## Work function and density of states near the Fermi level of films that contain tungsten

The values of work function and density of states near the Fermi level below were calculated, not measured. They cover 12 films that contain tungsten and were obtained with rev-vdW-DF2 in CP2K. Before these calculations, the structures had been relaxed with PBE.

```json
[
  {"crystal": "NbWSi4(100)", "crystal structure": "C2/m", "film": "12.1 Å", "work function (eV)": 4.4, "DOS within 0.2 eV of the Fermi level (states/eV per atom)": 0.503},
  {"crystal": "TiWSi4(110)", "crystal structure": "F222", "film": "6.1 Å", "work function (eV)": 4.5, "DOS within 0.2 eV of the Fermi level (states/eV per atom)": 0.631},
  {"crystal": "WSiGe(110)", "crystal structure": "I4mm", "film": "6.9 Å", "work function (eV)": 4.6, "DOS within 0.2 eV of the Fermi level (states/eV per atom)": 0.654},
  {"crystal": "TiW2(010)", "crystal structure": "Cmmm", "film": "20.2 Å", "work function (eV)": 4.7, "DOS within 0.2 eV of the Fermi level (states/eV per atom)": 1.016},
  {"crystal": "WMoN2(100)", "crystal structure": "Imm2", "film": "7.2 Å", "work function (eV)": 4.7, "DOS within 0.2 eV of the Fermi level (states/eV per atom)": 0.645},
  {"crystal": "TaW2N3(11-20)", "crystal structure": "P-6m2", "film": "7.3 Å", "work function (eV)": 4.8, "DOS within 0.2 eV of the Fermi level (states/eV per atom)": 0.442},
  {"crystal": "NbW2Mo(010)", "crystal structure": "Imm2", "film": "6.8 Å", "work function (eV)": 4.9, "DOS within 0.2 eV of the Fermi level (states/eV per atom)": 0.996},
  {"crystal": "TaWMo(11-20)", "crystal structure": "P3m1", "film": "11.3 Å", "work function (eV)": 5.0, "DOS within 0.2 eV of the Fermi level (states/eV per atom)": 0.665},
  {"crystal": "WMoSi4(110)", "crystal structure": "Cmme", "film": "5.9 Å", "work function (eV)": 5.0, "DOS within 0.2 eV of the Fermi level (states/eV per atom)": 0.439},
  {"crystal": "WP2(010)", "crystal structure": "Cmc2_1", "film": "16.8 Å", "work function (eV)": 5.1, "DOS within 0.2 eV of the Fermi level (states/eV per atom)": 0.332},
  {"crystal": "WMoSi2Ge2(110)", "crystal structure": "C2/m", "film": "12.2 Å", "work function (eV)": 5.1, "DOS within 0.2 eV of the Fermi level (states/eV per atom)": 0.469},
  {"crystal": "PtW(001)", "crystal structure": "Pmma", "film": "19.9 Å", "work function (eV)": 5.4, "DOS within 0.2 eV of the Fermi level (states/eV per atom)": 0.717}
]
```

The work function and the density of states near the Fermi level show no clear relation in this table. The work function ranges from 4.4 eV for NbWSi4(100) to 5.4 eV for PtW(001).